Sulfur vacancies: defect formation energy, outward shift of the neighbours, maximum gap near the Fermi level and maximum shift of a host atom

Listed below are 7 sulfur vacancies with their defect formation energy, outward shift of the neighbours, maximum gap near the Fermi level and maximum shift of a host atom, as obtained from PBE+D3 calculations in CP2K.

```
crystal    crystal structure                                                                 defect  defect formation energy (eV)  mean outward shift of neighbours (Å)  max. gap near the Fermi level (eV)  max. shift of a host atom (Å)
La2SO2                 P-3m1                                            S vacancy, cell of 29 atoms                         5.127                                -0.012                               2.353                           0.02
MgS                rock salt                                            S vacancy, cell of 31 atoms                         4.472                                -0.084                               1.370                           0.08
Al2SeS                 P-6m2  S vacancy, +1.5% biaxial strain in the (0001) plane, cell of 31 atoms                         4.065                                -0.141                               0.651                           0.14
Al4TeSe2S               P3m1                                            S vacancy, cell of 31 atoms                         4.119                                -0.133                               0.418                           0.13
SiSnSe2S2                 Pm                    S vacancy (next to 1 Si and 2 Sn), cell of 23 atoms                         1.416                                 0.051                               0.395                           0.69
Sn4SeS7                   Pm                              S vacancy (site 4 of 7), cell of 23 atoms                         1.537                                 0.026                               0.300                           0.68
Sn4Se3S5                  Pm                              S vacancy (site 5 of 5), cell of 23 atoms                         1.523                                 0.032                               0.276                           0.65
```

The maximum shift of a host atom is largest for the S vacancy in SiSnSe2S2 (0.69 Å) and smallest for the S vacancy in La2SO2 (0.02 Å). A larger maximum shift of a host atom mostly goes with a lower defect formation energy in this set. The tendency does not hold in every case. Compare the S vacancy in Sn4SeS7 and the S vacancy in Sn4Se3S5: the former has the larger maximum shift of a host atom (0.68 Å against 0.65 Å), but its defect formation energy is higher (1.537 eV against 1.523 eV). Mean maximum shift of a host atom: 0.67 Å for the 3 crystals that contain tin, 0.09 Å for the rest. The defects are neutral. Their energies refer to atoms exchanged with the pure elements.